Using VASP 6.6.1 with PBE, we calculated the band gap and ionisation energy of 9 films that contain sulfur, and the results are collected in the table.

| crystal | crystal structure | film | band gap (eV) | ionisation energy (eV) |
|---|---|---|---|---|
| Mn2HgS3(100) | Imm2 | 4.1 Å | 0.21 | 4.6 |
| GeSnTeS(010) | Cm | 6.3 Å | 0.52 | 4.6 |
| Pb3Se2S(001) | Immm | 13.0 Å | 0.98 | 4.7 |
| ZnHgTeS(11-20) | P3m1 | 6.5 Å | 1.39 | 5.6 |
| La4S3N2(100) | Pnnm | 6.8 Å | 1.56 | 4.7 |
| ZnHg2SeS2(11-20) | P3m1 | 4.2 Å | 1.56 | 5.7 |
| ZrSO(100) | P4/nmm | 9.0 Å | 1.60 | 5.9 |
| Na3AsS4(001) | P-42_1c | 7.2 Å | 2.19 | 6.2 |
| MgS(001) | – | 10 Å, Mg at the surface | 2.90 | 5.6 |

As a rule, though not always, the entries with a larger band gap also show a higher ionisation energy. Consider MgS(001) and ZrSO(100). Although the band gap of MgS(001) is larger (2.90 eV against 1.60 eV), its ionisation energy is lower: 5.6 eV against 5.9 eV.